The table lists 13 crystals that contain ruthenium with their maximum zone-centre phonon frequency without LO shift, formation energy, minimum optical phonon frequency and mean nearest-neighbour distance. We calculate all values with MACE-MPA-0 in MACE.

```
crystal,"max. phonon at Γ, no LO shift (cm⁻¹)",formation energy (eV/atom),min. optical phonon at Γ (cm⁻¹),mean nearest-neighbour distance (Å)
Ca2HfRuO6 (C2/m),745.03,-2.73,98.54,2.0877
NbRuCN (P3m1),381.95,-0.13,51.56,2.0977
BaCaRuO4 (I4mm),578.04,-2.13,-74.38,2.1528
CoIrRuSi6 (I4mm),344.57,-0.42,96.42,2.3821
Co3Cu2Ru (Pmmm),242.01,0.21,78.35,2.4560
NiRuSiGe (P4mm),304.39,-0.30,84.56,2.4956
Ru2MoSi6 (I4/mmm),389.40,-0.32,87.07,2.5011
GaNi2Ru (Heusler),185.82,-0.01,130.19,2.5387
Ti2Ta2AlRu5 (Amm2),312.94,-0.63,77.97,2.6399
Al5Ru (Amm2),328.48,-0.23,96.80,2.6580
Mn3FeRu12 (Im-3m),189.10,0.11,96.20,2.6640
RuGe2 (I4/mmm),199.54,-0.01,122.74,2.6783
TaRuW (Amm2),174.02,-0.05,57.57,2.6898
```

As a rule, a higher formation energy comes with a lower maximum zone-centre phonon frequency without LO shift. The rule is a tendency, not a law. An exception is Co3Cu2Ru against TaRuW: Co3Cu2Ru has the higher formation energy of the two (0.21 eV/atom against −0.05 eV/atom), yet its maximum zone-centre phonon frequency without LO shift of 242.01 cm⁻¹ is higher than that of TaRuW (174.02 cm⁻¹). Negative phonon frequencies in the table signal imaginary modes. An imaginary mode shows that this form of the structure is not stable.